Densities of states near the Fermi level across crystals of two elements

For 8 crystals of two elements, the densities of states near the Fermi level were computed at the vdW-DF-cx level with SIESTA 5.4.2. The table gives the results. The crystal structures had been relaxed with PBE before these calculations. No calculation was needed for the mean atomic mass, which follows from the formula.

| crystal | structure | DOS within 0.2 eV of the Fermi level (states/eV per atom) | mean atomic mass (u) |
|---|---|---|---|
| TaNb4 | Fmmm | 1.49 | 110.5 |
| FeCu | I4_1/amd | 0.90 | 59.7 |
| Nb3Rh | Pm-3n | 0.79 | 95.4 |
| Nb3Ir | Pm-3n | 0.67 | 117.7 |
| CoGe | C2/m | 0.59 | 65.8 |
| ZnCu4 | P-6m2 | 0.30 | 63.9 |
| In2Au3 | P-3m1 | 0.29 | 164.1 |
| Cu2H | C2/m | 0.16 | 42.7 |

No crystal in the table exceeds the density of states near the Fermi level of TaNb4, and none falls below that of Cu2H. Across the table, the density of states near the Fermi level and the mean atomic mass vary without a clear connection. The mean density of states near the Fermi level is 0.98 states/eV per atom for the 3 crystals that contain niobium and 0.45 states/eV per atom for the remaining ones.